## The mean nearest-neighbour distance, density and formation energy of crystals of four elements

For 13 crystals of four elements, the following table gives the mean nearest-neighbour distance, density and formation energy as calculated with PET-OMat-S in UPET.

```
crystal           mean nearest-neighbour distance (Å)  density (g/cm³)  formation energy (eV/atom)
CaHfZnIr (F-43m)                               2.9159             10.4                       -0.33
AgSnTeSe (R3m)                                 2.9119              6.9                       -0.22
MnCdSeS (R3m)                                  2.6858              5.6                       -0.45
ZnCd3Se2S2 (Pm)                                2.5109              4.9                       -0.64
Pd3W3SiGe2 (P-6)                               2.4904             12.7                        0.02
Pd7PtSi4Ge4 (Pm)                               2.4831              8.8                       -0.50
Pd3PtSi3Ge (Cc)                                2.4584              9.0                       -0.52
AlGa2InP4 (Pm)                                 2.4034              3.8                       -0.41
CdCu2SiS4 (Aem2)                               2.2389              4.1                       -0.40
NbWMoC3 (P-6m2)                                2.2076             10.4                       -0.21
HfTa4NbC4 (C2/m)                               2.1977             13.1                       -0.71
AlIn3P2N2 (Cm)                                 2.1830              5.0                       -0.18
HfVRuN3 (P3m1)                                 2.1199             10.1                       -0.74
```

No crystal here goes above the formation energy of Pd3W3SiGe2, which is 0.02 eV/atom, or below that of HfVRuN3, which is -0.74 eV/atom. The mean nearest-neighbour distance does not follow the formation energy in any obvious way across this set of crystals. The mean formation energy is -0.59 eV/atom among the 3 crystals that contain hafnium, compared with -0.35 eV/atom among the rest.